### On the bulk modulus, lattice parameter a and shear modulus of crystals of space group P-43m

The table lists the bulk modulus, lattice parameter a and shear modulus of 10 crystals of space group P-43m, calculated with Stillinger-Weber in LAMMPS 22 Jul 2025. Unlike the other columns, the mean atomic mass is taken from the formula, not from the calculations.

```
crystal,mean atomic mass (u),bulk modulus (GPa),a (Å),shear modulus (GPa)
Hg4Te3Se,158.0,44.4,6.366,15.23
Hg4Te3S,152.2,47.3,6.306,15.90
Hg4Se3S,133.9,55.3,6.026,19.98
ZnCd3Te4,114.1,45.5,6.384,20.49
Hg4TeS3,128.3,60.5,6.004,20.74
Cd4Te3Se,113.9,45.1,6.371,22.01
Zn4Te3Se,90.4,64.3,5.992,25.76
Zn3HgSe4,89.1,67.5,5.768,26.98
Cd3HgSe4,106.7,53.0,6.059,27.80
Cd4TeS3,84.2,55.8,5.997,33.65
```

With 33.65 GPa, Cd4TeS3 has the highest shear modulus of all, while the shear modulus of Hg4Te3Se, 15.23 GPa, is the lowest in the table. The mean atomic mass and the shear modulus mostly move in opposite directions: crystals with a higher mean atomic mass usually show a lower shear modulus. Hg4TeS3 and ZnCd3Te4 go against this tendency: Hg4TeS3 has the higher mean atomic mass of the two (128.3 u against 114.1 u), yet its shear modulus, 20.74 GPa, is higher than that of ZnCd3Te4, 20.49 GPa. For Zn4Te3Se 25.76 GPa, Cd4Te3Se 22.01 GPa, Hg4Te3Se 15.23 GPa, the shear modulus decreases each time the changing element is replaced by the one below it in the group.